# Crystals of space group P-1 that contain fluorine: density and lattice parameter b

Below, 12 crystals of space group P-1 that contain fluorine are listed together with their density and lattice parameter b. All values were computed in the unnamed plane-wave code with r2SCAN+D3(BJ).

| crystal | density (g/cm³) | b (Å) |
|---|---|---|
| HgH4C3NF2 | 4.5 | 7.19 |
| PbH22C16Br6N2F2 | 2.6 | 8.11 |
| PTeH2C8F3 | 2.6 | 6.22 |
| SnAs2H22C16Br6F2 | 2.5 | 8.87 |
| AsH2C8SF3 | 2.3 | 6.14 |
| H2SeC10O2F4 | 2.3 | 8.33 |
| SiH22C16Br6N2F2 | 2.3 | 8.03 |
| C4S3F4 | 2.1 | 7.37 |
| PH20C20S12O4F6 | 1.9 | 8.90 |
| H2C8SNF3 | 1.9 | 6.05 |
| H6C14SN2OF2 | 1.7 | 7.87 |
| H7C14N2F | 1.5 | 7.96 |

No clear relation between density and lattice parameter b is apparent in this table. No crystal in the table exceeds the lattice parameter b of PH20C20S12O4F6 (8.90 Å), and none falls below that of H2C8SNF3 (6.05 Å).